This entry recorded the maximum gap near the Fermi level and change in volume per atom of 13 point defects in crystals that contain aluminium. All values were calculated at the PBEsol level with VASP 6.6.1.

| crystal | crystal structure | defect | max. gap near the Fermi level (eV) | change in volume (%) |
|---|---|---|---|---|
| Sr2TaAlO6 | Fm-3m | Se-doped, cell of 40 atoms | 2.936 | 5.68 |
| MgZnAl4O8 | F-43m | In-doped, cell of 28 atoms | 3.538 | 4.10 |
| ZnAl2O4 | spinel | 25% Ga | 3.388 | 1.65 |
| AlGa3P4 | Pmm2 | In-doped, cell of 32 atoms | 1.476 | 1.49 |
| Al6As5P | P3m1 | In-doped, cell of 36 atoms | 1.214 | 1.12 |
| Al7InN8 | P3m1 | 3.12% C | 1.856 | 0.16 |
| Y3Al2InN6 | P31m | 8.33% O | 0.876 | 0.10 |
| AlIn5P6 | P-4m2 | Ga-doped, cell of 48 atoms | 0.821 | −0.01 |
| AlSb | zinc blende | Ga-doped, cell of 32 atoms | 0.982 | −0.16 |
| AlInAsP | Pmm2 | Zn-doped, cell of 24 atoms | 0.715 | −0.31 |
| AlGaInAs3 | Pmm2 | 25% Zn | 0.377 | −0.52 |
| AlIn2P3 | P3m1 | Mg-doped, cell of 24 atoms | 1.234 | −0.58 |
| AlGa3In2N6 | Cm | Si-doped, cell of 24 atoms | 1.383 | −3.35 |

The table showed a tendency for crystals of larger change in volume per atom to have a larger maximum gap near the Fermi level. Not every crystal followed this tendency. Ga-doped AlIn5P6, with a change in volume per atom of −0.01 %, had a larger change in volume per atom than Si-doped AlGa3In2N6 (−3.35 %), yet its maximum gap near the Fermi level of 0.821 eV was smaller than the 1.383 eV of Si-doped AlGa3In2N6.

The tendency did not hold for Y3Al2InN6 with 8.33% O and Mg-doped AlIn2P3 either. Of the two, Y3Al2InN6 with 8.33% O had the larger change in volume per atom (0.10 %, against −0.58 % for Mg-doped AlIn2P3), and yet the maximum gap near the Fermi level of Y3Al2InN6 with 8.33% O, 0.876 eV, was smaller than the 1.234 eV of Mg-doped AlIn2P3. Taken separately, the 3 crystals that contain oxygen averaged 3.287 eV in maximum gap near the Fermi level, while the others averaged 1.093 eV. The maximum gap near the Fermi level ranged from 0.377 eV for AlGaInAs3 with 25% Zn to 3.538 eV for In-doped MgZnAl4O8.